Crystals of space group Imm2: transverse speed of sound, Young's modulus and maximum zone-centre phonon frequency without LO shift

For 10 crystals of space group Imm2, transverse speed of sound, Young's modulus and maximum zone-centre phonon frequency without LO shift were calculated with SevenNet-l3i5 using SevenNet. The results are given below.

| crystal | transverse speed of sound (km/s) | Young's modulus (GPa) | max. phonon at Γ, no LO shift (cm⁻¹) |
|---|---|---|---|
| Hg3TeSe2 | 1.3 | 32 | 158.1 |
| Ge7Sn3 | 1.8 | 49 | 224.0 |
| HfGa2Cu2SnO8 | 2.0 | 75 | 685.1 |
| Ga4InAs5 | 2.4 | 73 | 232.7 |
| Al5Sb2As2P | 2.7 | 70 | 386.5 |
| Ga5AsP4 | 3.0 | 95 | 328.0 |
| CoNiCu | 3.1 | 227 | 263.1 |
| ZrHfCrN3 | 3.3 | 252 | 746.2 |
| YScInN3 | 3.8 | 224 | 525.3 |
| Si3GeC2 | 4.4 | 179 | 654.2 |

The highest transverse speed of sound in the table belongs to Si3GeC2 (4.4 km/s), the lowest to Hg3TeSe2 (1.3 km/s). On the whole, transverse speed of sound follows Young's modulus. Entries with a higher Young's modulus mostly show a higher transverse speed of sound. The tendency does not hold for HfGa2Cu2SnO8 compared with Al5Sb2As2P. Although the Young's modulus of HfGa2Cu2SnO8 is higher (75 GPa against 70 GPa), its transverse speed of sound, 2.0 km/s, is lower than the 2.7 km/s of Al5Sb2As2P. CoNiCu and Si3GeC2 also run counter to the tendency. Of the two, CoNiCu has the higher Young's modulus (227 GPa versus 179 GPa), while its transverse speed of sound is lower (3.1 km/s versus 4.4 km/s).